Films with (010) faces that contain sulfur compared by mean nearest-neighbour distance, surface energy, ionisation energy and electron affinity

We use Quantum ESPRESSO 7.5 to calculate, with PBEsol, the mean nearest-neighbour distance, surface energy, ionisation energy and electron affinity of 15 films with (010) faces that contain sulfur. The table collects the results.

| crystal | crystal structure | film | mean nearest-neighbour distance (Å) | surface energy (J/m²) | ionisation energy (eV) | electron affinity (eV) |
|---|---|---|---|---|---|---|
| CsSO2F(010) | Pnma | 6.3 Å | 1.8627 | 0.16 | 6.38 | 1.96 |
| PbSO3(010) | P2_1/m | 10.6 Å | 1.7258 | 0.35 | 6.13 | 3.05 |
| HfSnS4(010) | Pc | 18.9 Å | 2.5078 | 0.54 | 6.01 | 5.50 |
| ZnSiS3(010) | Cc | 16.7 Å | 2.1241 | 0.51 | 6.00 | 4.31 |
| SrSO3(010) | P2_1/m | 7.9 Å | 1.7332 | 0.59 | 5.76 | 1.77 |
| CuAgS(010) | Pnma | 7.9 Å | 2.2603 | 0.36 | 5.50 | 4.14 |
| AgPS3(010) | C2/m | 13.5 Å | 2.1254 | 0.25 | 5.43 | 4.05 |
| Zn5TeSe3S(010) | Imm2 | 4.0 Å | 2.3538 | 0.33 | 5.31 | 3.36 |
| PdSeS(010) | P2_1/c | 5.7 Å | 2.2620 | 0.42 | 5.22 | 4.68 |
| CuAsS(010) | Pnma | 3.8 Å | 2.2024 | 0.44 | 5.04 | 4.98 |
| SnS(010) | Pnma | 6.0 Å | 2.5016 | 0.49 | 4.94 | 4.28 |
| Sn2TeS(010) | Cm | 4.3 Å | 2.6978 | 0.23 | 4.80 | 3.69 |
| Pb2TeS(010) | C2/m | 17.6 Å | 2.8613 | 0.32 | 4.67 | 3.92 |
| ZrS2(010) | P2_1/c | 12.7 Å | 2.4677 | 1.06 | 4.14 | 3.42 |
| Rb2S(010) | Pnma | 10.1 Å | 3.1569 | 0.24 | 2.92 | 1.28 |

Where the ionisation energy is higher, the mean nearest-neighbour distance tends to be smaller. Compare HfSnS4(010) and CuAsS(010). The ionisation energy of HfSnS4(010) is higher, 6.01 eV against 5.04 eV, but its mean nearest-neighbour distance is larger: 2.5078 Å against 2.2024 Å. On average, the ionisation energy is 6.09 eV for the 3 crystals that contain oxygen and 5.00 eV for the others. For PbSO3(010) and HfSnS4(010), the ionisation energy is almost equal at 6.13 eV and 6.01 eV, whereas the mean nearest-neighbour distance comes to 1.7258 Å and 2.5078 Å. The ionisation energy is highest for CsSO2F(010) and lowest for Rb2S(010): 6.38 eV against 2.92 eV.